## Calculated values of minimum direct gaps across crystals that contain chlorine

Using VASP 6.6.1 at the PBE+rVV10L level, we calculated the minimum direct gaps of 8 crystals that contain chlorine. The results are tabulated below. All structures were first relaxed with PBE+D3(BJ) and then used unchanged in the calculations. The mean atomic mass is derived from the formula alone and is included for reference.

| crystal | mean atomic mass (u) | minimum direct gap (eV) |
|---|---|---|
| Sb2AsI2Cl (Pmc2_1) | 101 | 0.629 |
| VInN2Cl2 (Cm) | 44 | 1.452 |
| Sb2PI2Cl (Pmc2_1) | 94 | 0.668 |
| CuBiCl4 (C2/m) | 69 | 0.654 |
| ZrCl2 (R3m) | 54 | 1.495 |
| AuBiCl4 (C2/m) | 91 | 1.057 |
| LuCuCl2F2 (P4mm) | 58 | 1.730 |
| ZrHfCl8 (P2) | 55 | 3.593 |

Sorting the table by minimum direct gap shows the mean atomic mass generally decreasing, with some exceptions. Compare LuCuCl2F2 with VInN2Cl2: the former has the larger minimum direct gap, at 1.730 eV against 1.452 eV, but its mean atomic mass of 58 u is higher than the 44 u of VInN2Cl2. The minimum direct gap ranges from 0.629 eV for Sb2AsI2Cl to 3.593 eV for ZrHfCl8.